# Table of calculated volume per atom, band gap and density for crystals of space group P2_1/m

Calculations with r2SCAN+D3(BJ)-ATM, carried out in the unnamed plane-wave code, provided the volume per atom, band gap and density of the 8 crystals of space group P2_1/m given in the table. The column for the mean atomic mass contains no calculated results, since this quantity is determined by the formula.

| crystal | volume per atom (Å³) | band gap (eV) | density (g/cm³) | mean atomic mass (u) |
|---|---|---|---|---|
| SiH9C3Cl | 10.98 | 6.4 | 1.174 | 7.8 |
| SnH9C3Cl | 11.69 | 5.2 | 2.022 | 14.2 |
| SnH9C3Br | 12.31 | 4.9 | 2.348 | 17.4 |
| SnH9C3I | 13.68 | 4.3 | 2.521 | 20.8 |
| ZrS3 | 20.98 | 1.5 | 3.708 | 46.9 |
| As2SeSBr2 | 25.20 | 1.4 | 4.619 | 70.1 |
| BiSbS3 | 26.05 | 0.9 | 5.444 | 85.4 |
| CdBiBrO2 | 19.91 | 3.1 | 7.228 | 86.7 |

The largest volume per atom in the table is found for BiSbS3, at 26.05 Å³, and the smallest for SiH9C3Cl, at 10.98 Å³. The ranking by volume per atom is exactly the inverse of the ranking by band gap for all crystals in the table. The volume per atom increases steadily in the series SnH9C3Cl 11.69 Å³, SnH9C3Br 12.31 Å³, SnH9C3I 13.68 Å³, where a single element is replaced by successively heavier members of its group. Among the crystals in the table, 4 contain carbon. Their mean volume per atom is 12.16 Å³, while that of the others is 23.04 Å³.